Calculated values of transverse speed of sound and estimated Vickers hardness are given below for 19 crystals that contain aluminium. All calculations used PBEsol and were run in VASP.

```
crystal      structure  transverse speed of sound (km/s)  estimated Vickers hardness (GPa)
Ga3AlN4             Cm                              4.50                             16.65
AlGaPN          Pmn2_1                              3.82                              8.54
AlGa3SbAs3         R3m                              2.77                              5.80
AlGaInP3            Cm                              3.32                              6.42
Al8SbAs7          Pmm2                              3.16                              5.69
AlGa2In2As5      I-4m2                              2.58                              5.19
Al3GaSb3P           Pm                              2.72                              4.76
GaAl3N4             Cm                              5.38                             17.52
Al3BSb4          P-4m2                              2.68                              4.95
AlInAs2           P3m1                              2.56                              4.71
AlGa4P5          I-4m2                              3.68                              7.77
AlGaIn2As4       P-42m                              2.52                              4.92
Al3InP4          P-4m2                              3.68                              6.29
AlGaInAs3           Cm                              2.68                              5.36
Al3Ga2AsP4         R3m                              3.74                              7.07
AlGaInAs3         Imm2                              2.67                              5.30
Al3GaSbAs3         R3m                              2.95                              5.55
AlGaInN3          P2_1                              3.97                             13.63
Al2BAsP2         I-4m2                              4.14                              8.04
```

The transverse speed of sound ranges from 2.52 km/s for AlGaIn2As4 to 5.38 km/s for GaAl3N4. The data suggest that the estimated Vickers hardness is generally higher for crystals with a higher transverse speed of sound. Al3GaSb3P and AlGa2In2As5 are an exception: the transverse speed of sound of Al3GaSb3P is higher (2.72 km/s against 2.58 km/s), but its estimated Vickers hardness of 4.76 GPa is lower than that of AlGa2In2As5 (5.19 GPa).